## Calculated band gap, electron affinity and ionisation energy of films with (100) faces that contain tellurium

For each of 6 films with (100) faces that contain tellurium, the table gives band gap, electron affinity and ionisation energy. Values are results of HSEsol calculations carried out with VASP. The calculations were performed on structures previously relaxed with PBE.

| crystal | crystal structure | film | band gap (eV) | electron affinity (eV) | ionisation energy (eV) |
|---|---|---|---|---|---|
| InTe(100) | I4/mcm | 12.9 Å | 0.7 | 4.64 | 5.35 |
| Cd2HgTe2Se(100) | I-4m2 | 9.2 Å | 1.5 | 4.26 | 5.79 |
| In2TeS(100) | Pmn2_1 | 8.5 Å | 1.8 | 4.10 | 5.92 |
| Na4MgTe2Cl2(100) | I4/mmm | 11.8 Å | 2.1 | 2.71 | 4.84 |
| RbCuTe(100) | P4/nmm | 9.4 Å | 1.5 | 2.09 | 3.55 |
| CaHfTeO2(100) | I4mm | 7.6 Å | 1.8 | 1.68 | 3.48 |

A larger electron affinity mostly goes with a higher ionisation energy in this set. The tendency does not hold for InTe(100) compared with In2TeS(100). With a larger electron affinity (4.64 eV, against 4.10 eV for In2TeS(100)), InTe(100) has a lower ionisation energy, 5.35 eV against 5.92 eV.